### Calculated band gap, mean nearest-neighbour distance and density for crystals that contain oxygen

This table holds band gap, mean nearest-neighbour distance and density of 10 crystals that contain oxygen. Each value is a PBEsol result from GPAW 26.7.0. Such calculations leave open whether all of these crystals can be made. Some of them exist only on paper.

| crystal | structure | band gap (eV) | mean nearest-neighbour distance (Å) | density (g/cm³) |
|---|---|---|---|---|
| LaFePO | P4/nmm | 0.00 | 2.2718 | 6.322 |
| KCu4O3 | P4/mmm | 0.00 | 2.1502 | 5.332 |
| Ti3O | P312 | 0.00 | 2.0927 | 5.002 |
| CrIn2O6 | P-31m | 0.46 | 1.9118 | 6.256 |
| Ta3SbO10 | P4mm | 1.43 | 1.9018 | 5.242 |
| KSbO3 | Fd-3m | 1.50 | 2.1251 | 4.815 |
| Ta2NbSbO10 | Pm | 1.98 | 1.8693 | 5.309 |
| TiO2 | Pbca | 2.34 | 1.8820 | 4.133 |
| GeSiO3 | cubic perovskite | 2.38 | 1.9400 | 5.368 |
| YAgW2O8 | C2/m | 2.89 | 1.9037 | 7.681 |

In this table, density and mean nearest-neighbour distance show no clear relation. Of all entries, YAgW2O8 shows the highest density (7.681 g/cm³) and TiO2 the lowest (4.133 g/cm³).